This memo reports the density of states near the Fermi level and density of 12 crystals that contain nitrogen. All values were calculated with PBE using VASP 6.6.1.

| crystal | DOS within 0.2 eV of the Fermi level (states/eV per atom) | density (g/cm³) |
|---|---|---|
| Hf5CN4 (R-3m) | 0.3 | 13.460 |
| Zr2Hf2NbN5 (I4/mmm) | 0.3 | 9.982 |
| HfW2N3 (P-3m1) | 0.4 | 15.166 |
| TaVN2 (P-3m1) | 0.4 | 10.909 |
| TaNb4N5 (R-3m) | 0.5 | 9.576 |
| Nb5CN4 (R-3m) | 0.5 | 8.103 |
| TiNb3N4 (Pm-3m) | 0.5 | 7.545 |
| FeN (NiAs type) | 0.6 | 7.175 |
| ZrRuN (Pmn2_1) | 0.6 | 8.446 |
| Ti3WCN3 (P3m1) | 0.7 | 7.765 |
| VFeN2 (R-3m) | 0.9 | 6.732 |
| ZnCo3N (Pm-3m) | 0.9 | 8.112 |

The highest density in the table belongs to HfW2N3 (15.166 g/cm³). The lowest belongs to VFeN2 (6.732 g/cm³). As a rule, though not without exceptions, the crystals with the higher density of states near the Fermi level are those with the lower density. One exception is ZnCo3N, compared with TiNb3N4. Although the density of states near the Fermi level of ZnCo3N is higher (0.9 states/eV per atom against 0.5 states/eV per atom), its density (8.112 g/cm³) is higher than that of TiNb3N4 (7.545 g/cm³). Averaged over the 3 crystals that contain hafnium, the density is 12.869 g/cm³. For the others, the average is 8.263 g/cm³.